Calculations with PBE, carried out in Quantum ESPRESSO, provide the density of states near the Fermi level and volume per atom of the 11 crystals of space group R3m listed below.

| crystal | DOS within 0.2 eV of the Fermi level (states/eV per atom) | volume per atom (Å³) |
|---|---|---|
| In2SbN | 0.3 | 24.9 |
| CuSbS2 | 0.5 | 22.5 |
| InBAs2 | 0.1 | 21.3 |
| MgIrP2 | 0.5 | 21.0 |
| GaB3As4 | 0.1 | 16.2 |
| Al2CoAg | 0.8 | 15.0 |
| Al2NiCu4 | 0.4 | 12.7 |
| CoCu3N | 0.7 | 11.6 |
| ScTiCN | 0.1 | 10.9 |
| Ti2Ta2NbC5 | 0.3 | 10.8 |
| NbBC2 | 0.1 | 10.3 |

At 24.9 Å³, the volume per atom of In2SbN is the largest in this set. That of NbBC2, at 10.3 Å³, is the smallest. From these data, no systematic connection between density of states near the Fermi level and volume per atom can be identified. The 3 crystals that contain carbon have a mean volume per atom of 10.7 Å³, compared with 18.1 Å³ for the remaining crystals.